# Mean nearest-neighbour distance, energy above the bulk and layer spacing, calculated for sheets that contain germanium

We calculated mean nearest-neighbour distance, energy above the bulk and layer spacing for 6 sheets that contain germanium with PBE+D3(BJ), running CP2K 2026.2. The values follow.

```
crystal   mean nearest-neighbour distance (Å)  energy above the bulk (J/m²)  layer spacing (Å)
CdGeCl6                                  2.38                          0.20             5.7523
GeSnS4                                   2.47                          0.38             5.7103
GeSn2Se6                                 2.65                          0.40             5.8805
GeSn3S8                                  2.53                          0.40             5.6705
GeSnSe4                                  2.63                          0.42             5.8826
GeSeS                                    2.49                          0.42             5.9841
```

GeSeS has the largest layer spacing in the table, 5.9841 Å. The smallest belongs to GeSn3S8, with 5.6705 Å. Where the layer spacing is larger, the energy above the bulk is mostly higher too. CdGeCl6 and GeSn3S8 go against this tendency. The layer spacing of CdGeCl6 is 5.7523 Å and that of GeSn3S8 is 5.6705 Å, but the energy above the bulk of CdGeCl6, 0.20 J/m², is lower than that of GeSn3S8, 0.40 J/m². The 3 crystals that contain selenium have a mean layer spacing of 5.9157 Å, the others one of 5.7110 Å.